**Calculated density, mean nearest-neighbour distance and band gap of crystals of space group I-4**

The following density, mean nearest-neighbour distance and band gap of 20 crystals of space group I-4 come from calculations I ran in VASP 6.6.1 with r2SCAN.

| crystal | density (g/cm³) | mean nearest-neighbour distance (Å) | band gap (eV) |
|---|---|---|---|
| SiSnPb2Sb4 | 7.7 | 2.93 | 0.0 |
| ZnAgAuGeTe4 | 6.6 | 2.67 | 0.0 |
| In4Sb2AsP | 5.4 | 2.65 | 0.2 |
| MgIn2SnAs4 | 5.0 | 2.61 | 0.4 |
| Cu2HgGeTe4 | 6.6 | 2.61 | 0.0 |
| K2GaInS4 | 3.0 | 2.53 | 2.7 |
| SiSnPb2P4 | 5.7 | 2.45 | 0.2 |
| CdCu2GeSe4 | 5.6 | 2.44 | 0.2 |
| ZrCuAgHgS4 | 5.4 | 2.38 | 0.8 |
| Cd2SiSnP4 | 4.4 | 2.37 | 1.6 |
| GaCuSiSe4 | 4.9 | 2.33 | 1.9 |
| CuAg2AsS4 | 4.8 | 2.31 | 0.6 |
| ZrHfTiSiS8 | 4.3 | 2.30 | 0.8 |
| Be2SiGeAs4 | 4.5 | 2.29 | 0.9 |
| ZnAlGaS4 | 3.3 | 2.28 | 3.5 |
| ZnAl2S4 | 2.8 | 2.27 | 3.7 |
| BPSe4 | 4.3 | 2.09 | 1.5 |
| YHf2TaO8 | 9.1 | 2.00 | 4.3 |
| ScBiO4 | 3.3 | 1.97 | 2.7 |
| BPO4 | 2.8 | 1.47 | 8.3 |

As a rule, a larger band gap goes with a smaller mean nearest-neighbour distance here, with some exceptions. K2GaInS4 goes against this. Its band gap is larger than that of CuAg2AsS4 (2.7 eV against 0.6 eV), yet its mean nearest-neighbour distance is larger (2.53 Å against 2.31 Å).

Another case I noted: the band gap of Cd2SiSnP4 is larger than that of ZrHfTiSiS8 (1.6 eV and 0.8 eV), while its mean nearest-neighbour distance, at 2.37 Å, is larger than the 2.30 Å I obtained for ZrHfTiSiS8. At the top end of mean nearest-neighbour distance is SiSnPb2Sb4 with 2.93 Å. At the bottom end is BPO4 with 1.47 Å.